Minimum direct gap, minimum optical phonon frequency, elastic constant C12 and volume per atom in crystals with the half-Heusler structure

The minimum direct gap, minimum optical phonon frequency, elastic constant C12 and volume per atom of 7 crystals with the half-Heusler structure were calculated with LDA, using GPAW 26.7.0, and are collected in the table.

| crystal | minimum direct gap (eV) | min. optical phonon at Γ (cm⁻¹) | C12 (GPa) | volume per atom (Å³) |
|---|---|---|---|---|
| CsKO | 2.5 | 130.8 | 14.0 | 23.8 |
| HfPdPb | 1.3 | 131.6 | 106.0 | 20.9 |
| HfRhAs | 0.5 | 181.7 | 147.0 | 17.8 |
| ZrRhAs | 1.5 | 199.1 | 138.3 | 18.0 |
| TiPdGe | 1.5 | 212.8 | 138.6 | 16.5 |
| TiRhAs | 1.8 | 224.4 | 155.5 | 16.2 |
| TiCoP | 2.3 | 324.9 | 144.2 | 12.8 |

TiCoP has the highest minimum optical phonon frequency in the table (324.9 cm⁻¹), and CsKO the lowest minimum optical phonon frequency (130.8 cm⁻¹). For the majority of entries, a larger volume per atom is accompanied by a lower minimum optical phonon frequency. ZrRhAs and HfRhAs depart from this tendency. ZrRhAs has the larger volume per atom (18.0 Å³ against 17.8 Å³), yet its minimum optical phonon frequency (199.1 cm⁻¹) is higher than that of HfRhAs (181.7 cm⁻¹). The minimum optical phonon frequency decreases monotonically along TiRhAs 224.4 cm⁻¹, ZrRhAs 199.1 cm⁻¹, HfRhAs 181.7 cm⁻¹, a series in which a single element is replaced by the next one down its group.

LDA typically underestimates volumes slightly relative to measurement and correspondingly overestimates densities.